# Crystals of space group R-3m: phonon-limited resistivity at 300 K and c-axis product of resistivity and mean free path

Here are the phonon-limited resistivity at 300 K and c-axis product of resistivity and mean free path of 17 crystals of space group R-3m, as obtained from PBEsol calculations with the unnamed code.

| crystal | resistivity from phonons at 300 K (μΩ cm) | c-axis product of resistivity and mean free path (×10⁻¹⁶ Ω m²) |
|---|---|---|
| Hf2BC | 9.6 | 17.325 |
| Re2W3 | 14.4 | 7.512 |
| Nb2W3 | 4.9 | 8.031 |
| V3Mo2 | 11.6 | 7.985 |
| Ta2W3 | 4.9 | 12.085 |
| CoPtO2 | 3.8 | 51636.418 |
| Ta2Al3Ni | 23.1 | 14.087 |
| Ta2Al3Pt | 19.6 | 14.435 |
| Ag2Au | 2.4 | 11.125 |
| HfNbC2 | 18.4 | 9.762 |
| CaGe2 | 42.8 | 40.533 |
| W3Mo2 | 5.4 | 7.353 |
| YZrN2 | 12.2 | 10.990 |
| ZrTiC2 | 15.7 | 23.653 |
| Li3Al2 | 9.9 | 18.916 |
| ZrVC2 | 36.5 | 8.704 |
| Zr2C | 21.8 | 22.044 |

Sorting by c-axis product of resistivity and mean free path does not put the phonon-limited resistivity at 300 K in any recognizable order.